# The distance to the site's neighbours, gap between filled and empty levels and change in volume per atom of point defects in crystals that contain iodine

The following data cover 9 point defects in crystals that contain iodine. Their distance to the site's neighbours, gap between filled and empty levels and change in volume per atom were calculated with PBE+D3(BJ), using the unnamed plane-wave code.

```
crystal	crystal structure	defect	mean distance to neighbours (Å)	gap between filled and empty levels (eV)	change in volume (%)
MnPbI4	R-3m	Br-doped, cell of 24 atoms	2.7742	1.33	-0.961
PbI2	P6_3mc	Cu-doped, cell of 24 atoms	2.9282	0.16	-3.082
Bi2TeI	R-3m	As-doped, cell of 32 atoms	2.8514	0.00	-1.919
SbI3	R-3	Si-doped, −0.5% biaxial strain in the (0001) plane, cell of 32 atoms	2.8047	0.17	-0.780
CdPbI4	P3m1	Au-doped, cell of 24 atoms	3.0165	0.12	-0.147
SbI3Cl8	P-1	Se-doped, cell of 36 atoms	2.4842	0.39	0.245
NbI2O	C2	12.5% Ta	1.9429	0.72	-0.110
BiI	C2/m	25% Te	2.9665	0.00	-4.671
Sb2SeSI2	P2_1/m	25% Pb	3.1160	0.00	2.274
```

Crystals with a larger gap between filled and empty levels tend to have a smaller distance to the site's neighbours. Compare Au-doped CdPbI4 with As-doped Bi2TeI: the gap between filled and empty levels is 0.12 eV for Au-doped CdPbI4 and 0.00 eV for As-doped Bi2TeI, so larger for Au-doped CdPbI4, whereas the distance to the site's neighbours of Au-doped CdPbI4, 3.0165 Å, is larger than that of As-doped Bi2TeI, 2.8514 Å.